Here we compare ionisation energy, minimum direct gap and electron affinity for 7 films that contain arsenic. The values come from calculations with r2SCAN, run in VASP. The structures were relaxed beforehand with PBE, a different method.

| crystal | crystal structure | film | ionisation energy (eV) | minimum direct gap (eV) | electron affinity (eV) |
|---|---|---|---|---|---|
| CaGa2As2(11-20) | R-3m | 8.1 Å | 3.9 | 0.494 | 3.369 |
| GaIn5As6(010) | Cm | 19.4 Å | 5.0 | 0.547 | 4.498 |
| Al3Ga2SbAs4(11-20) | R3m | 8.2 Å | 5.3 | 1.591 | 4.059 |
| ZnAs(001) | Pbca | 3.8 Å | 4.9 | 1.630 | 3.611 |
| Al2AsP(11-20) | P3m1 | 11.9 Å | 5.8 | 2.002 | 3.800 |
| AlGa4As5(11-20) | R3m | 4.1 Å | 5.6 | 2.096 | 3.619 |
| Ga3As2N(100) | Imm2 | 3.8 Å | 5.7 | 2.409 | 3.500 |

Compare the two ends. Ga3As2N(100) shows the largest minimum direct gap, 2.409 eV. CaGa2As2(11-20) shows the smallest minimum direct gap, 0.494 eV. In most cases, the ionisation energy is higher when the minimum direct gap is larger. This is a tendency, not a law. Take ZnAs(001) and GaIn5As6(010). ZnAs(001) has the larger minimum direct gap, 1.630 eV against 0.547 eV. But its ionisation energy is lower, 4.9 eV against 5.0 eV. Group the crystals by whether they contain aluminium. There are 3 that do, with a mean minimum direct gap of 1.896 eV. The others have a mean of 1.270 eV.